Minimum direct gaps of crystals of space group I-4m2

The following table summarizes the minimum direct gaps of 13 crystals of space group I-4m2, as calculated with GPAW 26.7.0 at the PBE0@PBE level. The structures used here were obtained from a preceding relaxation with PBEsol. The values of the mean atomic mass follow from the formula of each crystal and are not computed quantities.

```json
[
  {"crystal": "Al2InAs3", "minimum direct gap (eV)": 2.4, "mean atomic mass (u)": 65.6},
  {"crystal": "TaAlO4", "minimum direct gap (eV)": 5.1, "mean atomic mass (u)": 45.3},
  {"crystal": "Al2InSbAs2", "minimum direct gap (eV)": 2.0, "mean atomic mass (u)": 73.4},
  {"crystal": "Al2GaSbAs2", "minimum direct gap (eV)": 2.3, "mean atomic mass (u)": 65.9},
  {"crystal": "Al3Sb2P", "minimum direct gap (eV)": 2.1, "mean atomic mass (u)": 59.2},
  {"crystal": "SiPbO4", "minimum direct gap (eV)": 2.9, "mean atomic mass (u)": 49.9},
  {"crystal": "LaTaSi2O8", "minimum direct gap (eV)": 5.9, "mean atomic mass (u)": 42.0},
  {"crystal": "AlIn2As3", "minimum direct gap (eV)": 1.6, "mean atomic mass (u)": 80.2},
  {"crystal": "AlGa2As2P", "minimum direct gap (eV)": 2.8, "mean atomic mass (u)": 57.9},
  {"crystal": "HfSiO4", "minimum direct gap (eV)": 6.6, "mean atomic mass (u)": 45.1},
  {"crystal": "ZrHf2SiO8", "minimum direct gap (eV)": 6.8, "mean atomic mass (u)": 50.4},
  {"crystal": "AlGa2N3", "minimum direct gap (eV)": 4.4, "mean atomic mass (u)": 34.7},
  {"crystal": "Mg3Se2S", "minimum direct gap (eV)": 4.4, "mean atomic mass (u)": 43.8}
]
```

A larger minimum direct gap is generally accompanied by a lower mean atomic mass, although the trend is not strict. A deviation is observed for ZrHf2SiO8 compared with AlGa2N3. Its minimum direct gap is larger (6.8 eV against 4.4 eV), but its mean atomic mass (50.4 u) is higher than that of AlGa2N3 (34.7 u). Of all entries, ZrHf2SiO8 shows the largest minimum direct gap (6.8 eV) and AlIn2As3 the smallest (1.6 eV).